**Crystals that contain aluminium: band gaps**

The table lists 10 crystals that contain aluminium together with their band gaps, calculated with revPBE+D3(BJ) in VASP 6.6.1. The structures used here are those obtained earlier by relaxation with PBEsol. The mean atomic mass given in the table is not a result of the calculations but follows directly from the chemical formula.

```
crystal,structure,mean atomic mass (u),band gap (eV)
AlAuTe2,R3m,120,0.000
Al5Cu3Ag2,C2/m,54,0.000
AlGa5As6,P31m,69,0.662
AlGa4As5,Imm2,68,0.762
AlGa2As3,Pm,65,0.986
GaAlAs2,Cm,62,1.120
AlIn3P4,I-42m,62,1.368
Al5As3P2,Cm,42,1.480
AlGa2InP4,C2,51,1.723
GaAlN2,P3m1,31,2.778
```

Crystals with a higher mean atomic mass tend to have a smaller band gap. The tendency does not hold for AlGa2As3 and Al5Cu3Ag2. With a mean atomic mass of 65 u, AlGa2As3 exceeds Al5Cu3Ag2 (54 u), but the band gap of AlGa2As3, 0.986 eV, is larger than that of Al5Cu3Ag2, 0.000 eV.